A table of crystals that contain fluorine with their minimum direct gaps

The table below lists the minimum direct gaps of 15 crystals that contain fluorine, as calculated with LDA (VWN) in FLEUR MaX-R8.1. It should be mentioned that the crystal structures had been relaxed with PBEsol before these values were calculated. Unlike the other columns, the mean atomic mass is not calculated but obtained from the formula of each crystal.

```
crystal,mean atomic mass (u),minimum direct gap (eV)
PbBrF (P4/nmm),102.03,2.380
CsPbF3 (cubic perovskite),79.42,2.577
BiF3 (Pnma),66.49,5.146
LaOF (half-Heusler),57.97,4.882
CsSrF3 (cubic perovskite),55.50,6.114
SrCd3F8 (Pm-3m),48.07,3.336
ZnCd3F8 (Cmmm),46.22,2.655
CsCaF3 (cubic perovskite),46.00,6.948
Cs2SiF6 (Fm-3m),45.32,6.999
Rb2PdF6 (Fm-3m),43.48,2.179
K2PdF4 (P4/mmm),37.23,1.418
SrCa3F8 (Pm-3m),29.99,6.815
YH2F (P4/mmm),27.48,2.156
LiAsF6 (R-3),24.48,4.954
LiMgF3 (cubic perovskite),17.65,6.261
```

Of the crystals in the table, Cs2SiF6 has the largest minimum direct gap, at 6.999 eV, and K2PdF4 the smallest, at 1.418 eV. No clear tendency links the minimum direct gap with the mean atomic mass in this set of crystals. The 4 crystals that contain caesium have a mean minimum direct gap of 5.659 eV, the others one of 3.835 eV.